## A table of crystals of space group R3m with their effective electron mass and effective hole mass

We consider 8 crystals of space group R3m. Their effective electron mass and effective hole mass, given in the table, are results of r2SCAN calculations carried out in VASP 6.6.1. It should be mentioned that the crystal structures had been relaxed with LDA before these values were calculated.

\begin{tabular}{lrr}
\hline
crystal & electron mass (mₑ) & hole mass (mₑ) \\
\hline
SiC & 0.493 & 0.6 \\
HfSi4GeN8 & 0.360 & 0.7 \\
Si4GeC5 & 0.300 & 0.5 \\
MgZnSe2 & 0.164 & 0.4 \\
ZrSnPb2O6 & 0.351 & 0.8 \\
Zn2Cd2Te3Se & 0.132 & 0.2 \\
Ga5AsP4 & 0.314 & 0.2 \\
Zn2Cd2TeSe3 & 0.101 & 0.3 \\
\hline
\end{tabular}

Grouping the table, we obtain a mean effective hole mass of 0.3 mₑ for the 3 crystals that contain selenium and of 0.6 mₑ for all others. On the whole, crystals with a larger effective electron mass also have a larger effective hole mass. The tendency does not hold in every case. Compare SiC and ZrSnPb2O6: the former has the larger effective electron mass (0.493 mₑ against 0.351 mₑ), but its effective hole mass is smaller (0.6 mₑ against 0.8 mₑ). A further exception should be recorded. Of Ga5AsP4 and MgZnSe2, it is Ga5AsP4 that has the larger effective electron mass (0.314 mₑ, compared with 0.164 mₑ for MgZnSe2). Nevertheless, its effective hole mass is smaller, with 0.2 mₑ for Ga5AsP4 and 0.4 mₑ for MgZnSe2.